The following table holds calculated values. It gives the minimum direct gaps for 14 crystals of space group Imm2. The calculations used HSE06@PBE in GPAW. The crystal structures had been relaxed beforehand with a different method, PBE. The mean atomic mass is fixed by the composition. It was not calculated.

```
crystal     minimum direct gap (eV)  mean atomic mass (u)
Si4SnC5                       1.840                 29.11
AlGa2N3                       3.555                 34.74
Al4GaAs2P3                    2.142                 42.04
Zn3SO2                        1.631                 43.37
Mg3Se2S                       3.575                 43.82
Zn2CdO3                       1.662                 48.53
KNa2AuO2                      1.815                 52.34
AlIn2AsP2                     1.529                 65.58
Al2InAs3                      1.568                 65.59
Zn4CdSe4S                     2.048                 72.19
Ga2InAs2P                     0.910                 72.51
MgCd4Te5                      1.569                111.19
Hg4PbS5                       1.448                116.99
Cd2HgTe3                      0.713                134.70
```

Mg3Se2S has the largest minimum direct gap in the table, at 3.575 eV. Cd2HgTe3 has the smallest, at 0.713 eV. As a rule, a higher mean atomic mass goes with a smaller minimum direct gap in this table. Mg3Se2S and Si4SnC5 form an exception. Mg3Se2S has the higher mean atomic mass of the two, with 43.82 u against 29.11 u. Its minimum direct gap, however, is larger, with 3.575 eV against 1.840 eV. Zn4CdSe4S and Zn3SO2 form another exception. Zn4CdSe4S has the higher mean atomic mass, at 72.19 u against 43.37 u. Yet its minimum direct gap is larger, at 2.048 eV against 1.631 eV. Compare Zn3SO2 with Mg3Se2S. Their mean atomic mass is close, at 43.37 u and 43.82 u. Their minimum direct gap is clearly different, at 1.631 eV and 3.575 eV.